Using vdW-DF in VASP 6.6.1, we calculated the volume per atom and density of 11 crystals of two elements, and the results are listed below. For mean atomic mass, the formula is all that is needed, so this column is not a calculated property.

| crystal | structure | volume per atom (Å³) | mean atomic mass (u) | density (g/cm³) |
|---|---|---|---|---|
| AuPd | rock salt | 20.4 | 152 | 12.3 |
| InPd | CsCl type | 19.2 | 111 | 9.6 |
| TiCo3 | Cu3Au type | 12.1 | 56 | 7.7 |
| HfSi2 | Cmcm | 17.1 | 78 | 7.6 |
| PbSe | rock salt | 31.7 | 143 | 7.5 |
| PbS | rock salt | 28.5 | 120 | 7.0 |
| SnSe2 | CdI2 type | 29.5 | 92 | 5.2 |
| CdS | wurtzite | 27.5 | 72 | 4.4 |
| GaP | wurtzite | 21.7 | 50 | 3.9 |
| ScS | rock salt | 18.6 | 39 | 3.4 |
| Li2Se | antifluorite | 18.6 | 31 | 2.8 |

Of all entries, AuPd has the highest density at 12.3 g/cm³, and Li2Se has the lowest density at 2.8 g/cm³. In most cases, the crystals with a higher density also show a higher mean atomic mass. Exceptions exist. Take TiCo3: its density, 7.7 g/cm³, is higher than that of PbS, 7.0 g/cm³. Yet its mean atomic mass, 56 u, is lower than that of PbS, 120 u. The lower density of PbS compared with TiCo3 is explained by volume per atom. Its atoms occupy 28.5 Å³ each, against 12.1 Å³ in TiCo3, which more than offsets their higher mass. Density is simply mean atomic mass over volume per atom. The same happens with InPd and PbSe: InPd has a higher density than PbSe (9.6 g/cm³ vs. 7.5 g/cm³) but a lower mean atomic mass (111 u vs. 143 u). Why is PbSe less dense than InPd when its atoms are heavier? Its volume per atom is 31.7 Å³, while that of InPd is 19.2 Å³. With density equal to mean atomic mass over volume per atom, the larger volume outweighs the extra mass. Despite nearly matching density (7.6 g/cm³ for HfSi2, 7.5 g/cm³ for PbSe), the two differ clearly in mean atomic mass, with 78 u and 143 u.